For this entry we calculated the density of states near the Fermi level, substitution energy and distance to the site's neighbours of 8 point defects in crystals that contain titanium, using r2SCAN as implemented in the unnamed plane-wave code.

```
crystal     crystal structure                      defect  DOS within 0.4 eV of the Fermi level (states/eV per atom)  substitution energy (eV)  mean distance to neighbours (Å)
ZrHfTi2Si4                P-1  Ga-doped, cell of 32 atoms                                                        0.3                     0.393                           2.6854
Ti                        hcp  Co-doped, cell of 36 atoms                                                        1.2                     0.760                           2.8299
Zr2HfTi2N5                 Cm   C-doped, cell of 30 atoms                                                        0.4                     1.598                           2.2426
Ti3Mn8Al                 P3m1  Hf-doped, cell of 36 atoms                                                        1.1                     0.205                           2.8207
TiS                 NiAs type   V-doped, cell of 36 atoms                                                        0.6                     1.193                           2.4500
TiTaNb2N4                P3m1  Zr-doped, cell of 32 atoms                                                        0.3                    −0.905                           2.2426
TiIr3              Cu3Au type  Zr-doped, cell of 32 atoms                                                        0.7                     0.082                           2.7767
TiTa4Mo5               P4/mmm  Hf-doped, cell of 40 atoms                                                        0.9                     0.214                           2.8050
```

Crystals with a higher density of states near the Fermi level tend to have a larger distance to the site's neighbours as well, though this is a tendency and not a strict rule. Take C-doped Zr2HfTi2N5 (density of states near the Fermi level 0.4 states/eV per atom, distance to the site's neighbours 2.2426 Å) and Ga-doped ZrHfTi2Si4 (density of states near the Fermi level 0.3 states/eV per atom, distance to the site's neighbours 2.6854 Å). The first has the higher density of states near the Fermi level, but its distance to the site's neighbours is smaller, which goes against the trend.

We treat the defects as neutral, and the defect energies are given for exchange of atoms with the pure elements.